Computed defect formation energy and gap between filled and empty levels of selected point defects in crystals that contain selenium

The table lists the defect formation energy and gap between filled and empty levels of 14 point defects in crystals that contain selenium, calculated with r2SCAN in VASP.

| crystal | crystal structure | defect | defect formation energy (eV) | gap between filled and empty levels (eV) |
|---|---|---|---|---|
| Cu2GeSe3 | Cc | Cu-on-Ge antisite, cell of 36 atoms | 0.20 | 0.00 |
| CdCu2GeSe4 | I-42m | Ge-on-Cd antisite, cell of 32 atoms | 1.90 | 0.00 |
| AlGaAg2Se4 | I-4 | Ag-on-Al antisite, cell of 32 atoms | 3.48 | 0.00 |
| InCuSe2 | P-4m2 | Cu interstitial, cell of 33 atoms | 1.95 | 0.00 |
| MgSe | rock salt | Mg vacancy, cell of 53 atoms | 1.89 | 0.00 |
| InAgSe2 | I-42d | In vacancy, cell of 31 atoms | 3.99 | 0.00 |
| Tl3AsSe3 | R3m | Tl interstitial, cell of 29 atoms | 0.94 | 0.00 |
| InSbSe3 | – | Sb-on-Se antisite (next to 3 In and 3 Sb), sheet, cell of 35 atoms | 1.62 | 0.00 |
| SnSeS | Imma | S vacancy, cell of 23 atoms | 1.69 | 0.25 |
| Pb4TeSe2S | C2/m | Te-on-S antisite, cell of 32 atoms | 0.38 | 0.77 |
| Y4Te4SeS | Imm2 | Se-on-Te antisite (5-fold site), cell of 30 atoms | -0.50 | 1.02 |
| ZnCd5Se3S3 | P3m1 | S-on-Se antisite (site 3 of 3), cell of 36 atoms | -0.16 | 1.17 |
| Cd4SeS3 | P3m1 | Se-on-S antisite (site 1 of 3), cell of 32 atoms | 0.13 | 1.28 |
| BeCd3Se2S2 | P3m1 | S-on-Se antisite (next to 3 Be and 1 Cd), cell of 32 atoms | 0.04 | 1.34 |

Of the crystals listed, the In vacancy in InAgSe2 has the highest defect formation energy, at 3.99 eV, and the Se-on-Te antisite in Y4Te4SeS the lowest, at -0.50 eV. The gap between filled and empty levels and the defect formation energy tend to move in opposite directions, a larger gap between filled and empty levels usually being accompanied by a lower defect formation energy.

The tendency does not hold for the S vacancy in SnSeS compared with the Cu-on-Ge antisite in Cu2GeSe3. With gap between filled and empty levels values of 0.25 eV and 0.00 eV, their defect formation energies are 1.69 eV and 0.20 eV, so the defect formation energy of the S vacancy in SnSeS is higher. A mean defect formation energy of 0.26 eV is obtained for the 6 crystals that contain sulfur, compared with 2.00 eV for the rest.

The defects considered are neutral, and the energies refer to atoms exchanged with the pure elements.